We report the minimum optical phonon frequency, volume per atom and maximum zone-centre phonon frequency without LO shift of 8 crystals that contain germanium. All values were obtained from PET-OMat-S calculations performed with UPET 0.3.1.

| crystal | structure | min. optical phonon at Γ (cm⁻¹) | volume per atom (Å³) | max. phonon at Γ, no LO shift (cm⁻¹) |
|---|---|---|---|---|
| CaCdGeSe3 | P-6 | -133.10 | 27.55 | 169 |
| HfSi4GeN8 | Pm | 64.87 | 11.99 | 1046 |
| MgAl2GeC | P3m1 | 154.56 | 15.67 | 495 |
| Ge9Sn | Imm2 | 50.46 | 25.14 | 270 |
| Ru4Si3Ge | R3 | 135.88 | 13.61 | 420 |
| WMoGe | P3m1 | 31.26 | 15.97 | 231 |
| Ti4Si3Ge | P2/m | 81.41 | 15.11 | 373 |
| Ti8Ge7C | F-43m | -74.17 | 22.33 | 578 |

The volume per atom ranges from 11.99 Å³ for HfSi4GeN8 to 27.55 Å³ for CaCdGeSe3. The volume per atom generally runs counter to the minimum optical phonon frequency, being smaller in crystals whose minimum optical phonon frequency is higher. A counterexample is given by MgAl2GeC and HfSi4GeN8. With a minimum optical phonon frequency of 154.56 cm⁻¹, MgAl2GeC exceeds HfSi4GeN8 (64.87 cm⁻¹) in this respect, but its volume per atom, 15.67 Å³, is larger than the 11.99 Å³ found for HfSi4GeN8. Averaged over the 3 crystals that contain silicon, the volume per atom is 13.57 Å³. The other crystals average 21.33 Å³. Where a phonon frequency in the table is negative, it should be read as imaginary, and the structure is accordingly not stable in this form.